**Calculated values of densities of states near the Fermi level for crystals with the half-Heusler structure**

Using FLEUR, PBEsol calculations were carried out for 10 crystals with the half-Heusler structure. The table holds their calculated densities of states near the Fermi level. The crystal structures had been relaxed with r2SCAN before these calculations. The mean atomic masses were derived from the formulas alone.

| crystal | mean atomic mass (u) | DOS within 0.2 eV of the Fermi level (states/eV per atom) |
|---|---|---|
| YPtSn | 134.23 | 1.074 |
| PdPtSi | 109.86 | 0.469 |
| PtSiGe | 98.60 | 0.423 |
| CoPtSi | 94.03 | 0.520 |
| TiCuMo | 69.12 | 1.391 |
| AlCoAg | 64.59 | 1.839 |
| ZnAgN | 62.42 | 0.233 |
| AlCoRu | 62.33 | 0.737 |
| AlCoCu | 49.82 | 1.039 |
| LiAlGe | 35.52 | 0.031 |

AlCoAg had the highest density of states near the Fermi level, at 1.839 states/eV per atom, and LiAlGe the lowest, at 0.031 states/eV per atom. No clear relation between the density of states near the Fermi level and the mean atomic mass appeared in this table.